The following data cover 13 crystals with the wurtzite structure. Their minimum direct gaps were calculated with r2SCANh, using VASP. All crystal structures were relaxed beforehand with PBEsol. The column of mean atomic mass follows directly from each formula rather than from the calculations.

```json
[
  {"crystal": "BN", "mean atomic mass (u)": 12.4, "minimum direct gap (eV)": 9.8},
  {"crystal": "AlN", "mean atomic mass (u)": 20.5, "minimum direct gap (eV)": 5.5},
  {"crystal": "GaN", "mean atomic mass (u)": 41.9, "minimum direct gap (eV)": 3.1},
  {"crystal": "AlAs", "mean atomic mass (u)": 51.0, "minimum direct gap (eV)": 2.8},
  {"crystal": "CdS", "mean atomic mass (u)": 72.2, "minimum direct gap (eV)": 2.3},
  {"crystal": "GaP", "mean atomic mass (u)": 50.3, "minimum direct gap (eV)": 2.3},
  {"crystal": "ZnO", "mean atomic mass (u)": 40.7, "minimum direct gap (eV)": 2.1},
  {"crystal": "AlSb", "mean atomic mass (u)": 74.4, "minimum direct gap (eV)": 1.9},
  {"crystal": "CdTe", "mean atomic mass (u)": 120.0, "minimum direct gap (eV)": 1.8},
  {"crystal": "InP", "mean atomic mass (u)": 72.9, "minimum direct gap (eV)": 1.7},
  {"crystal": "GaAs", "mean atomic mass (u)": 72.3, "minimum direct gap (eV)": 1.5},
  {"crystal": "GaSb", "mean atomic mass (u)": 95.7, "minimum direct gap (eV)": 0.9},
  {"crystal": "InAs", "mean atomic mass (u)": 94.9, "minimum direct gap (eV)": 0.7}
]
```

Of the crystals listed, BN has the largest minimum direct gap (9.8 eV) and InAs the smallest minimum direct gap (0.7 eV). The minimum direct gaps and mean atomic masses broadly run in opposite directions: crystals with a larger minimum direct gap mostly show a lower mean atomic mass. The tendency does not hold for AlAs and ZnO. Here the crystal with the larger minimum direct gap, AlAs (2.8 eV against 2.1 eV), has the higher mean atomic mass (51.0 u against 40.7 u). The comparison of AlSb with GaAs gives a further exception. The minimum direct gap is 1.9 eV for AlSb and 1.5 eV for GaAs, so AlSb has the larger minimum direct gap, yet its mean atomic mass of 74.4 u is higher than the value of 72.3 u for GaAs. Down the group the minimum direct gap decreases without interruption (AlAs 2.8 eV, GaAs 1.5 eV, InAs 0.7 eV).